I calculated the change in volume per atom and distance to the site's neighbours of 17 tungsten-doped crystals with PBEsol, running the unnamed code, and set out the values in the table below.

| crystal | crystal structure | defect | change in volume (%) | mean distance to neighbours (Å) |
|---|---|---|---|---|
| VMoB4 | Pmmm | W-doped, cell of 24 atoms | 1.480 | 2.36 |
| IrMo3 | P4_2/mmc | W-doped, −1.2% biaxial strain in the (001) plane, cell of 32 atoms | 0.137 | 2.86 |
| VFeBi | half-Heusler | W-doped, cell of 24 atoms | 0.707 | 2.51 |
| TaN | WC type | W-doped, −2.4% biaxial strain in the (0001) plane, cell of 36 atoms | −0.196 | 2.17 |
| TaTe4 | P4/mcc | W-doped, cell of 40 atoms | −0.275 | 2.83 |
| Re | hcp | W-doped, cell of 36 atoms | 0.267 | 2.76 |
| Pd | fcc | W-doped, cell of 27 atoms | 0.058 | 2.70 |
| ZrOs2 | P6_3/mmc | W-doped, cell of 36 atoms | −0.715 | 3.03 |
| TiO2 | Pnma | W-doped, cell of 24 atoms | 1.126 | 1.96 |
| TaAlCo2 | Heusler | W-doped, cell of 32 atoms | −0.360 | 2.52 |
| PbSb2O6 | P-31m | W-doped, cell of 54 atoms | −0.080 | 1.95 |
| Au5Sn | R32 | W-doped, cell of 24 atoms | −0.346 | 2.90 |
| NbV3O8 | C2/m | W-doped, cell of 48 atoms | −0.093 | 1.93 |
| Ti7TaC4 | R3m | W-doped, cell of 48 atoms | −0.702 | 2.08 |
| BaTiO3 | P4mm | W-doped, cell of 40 atoms | −0.315 | 1.95 |
| TaAs | I4_1md | W-doped, cell of 36 atoms | −0.468 | 2.58 |
| InSb | zinc blende | W-doped, cell of 32 atoms | −1.058 | 2.62 |

I have looked for a pattern linking distance to the site's neighbours and change in volume per atom in these data and found none that is clear. The change in volume per atom ranges from −1.058 % for W-doped InSb to 1.480 % for W-doped VMoB4. Among the crystals that contain vanadium, of which there are 3, the change in volume per atom averages 0.698 %, while among the rest it averages −0.209 %.